## Calculated values of lattice parameter a and density for crystals of the Cu3Au type

The lattice parameter a and density shown in the table for 12 crystals of the Cu3Au type are not measured but computed, using PBE as implemented in VASP 6.6.1. Unlike the other columns, the mean atomic mass is not computed from the calculations. It is fixed by the formula alone.

```
crystal  mean atomic mass (u)  a (Å)  density (g/cm³)
Hf3Co                   148.6   4.24             13.0
Cs3Si                   106.7   6.00              3.3
Cu3Pt                    96.4   3.73             12.4
FeMo3                    85.9   3.90              9.7
Cs3C                    102.7   6.14              2.9
Ni3Ge                    62.2   3.58              9.0
Cr3Co                    53.7   3.56              7.9
SrV3                     60.1   4.21              5.3
SnSe3                    88.9   4.53              6.4
Rh3N                     80.7   3.72             10.4
PC3                      16.8   3.26              3.2
Sn3As                   107.8   4.68              7.0
```

Of all the crystals in the table, Cs3C has the largest lattice parameter a, at 6.14 Å, whereas PC3 has the smallest lattice parameter a, at 3.26 Å. A general trend links the two properties, in that a larger lattice parameter a usually comes with a higher mean atomic mass. Compare Cs3C with Hf3Co: Cs3C has the larger lattice parameter a, 6.14 Å against 4.24 Å, while its mean atomic mass of 102.7 u is lower than the 148.6 u of Hf3Co. Although Hf3Co and SrV3 hardly differ in lattice parameter a (4.24 Å and 4.21 Å), they are clearly apart in mean atomic mass, the values being 148.6 u for Hf3Co and 60.1 u for SrV3.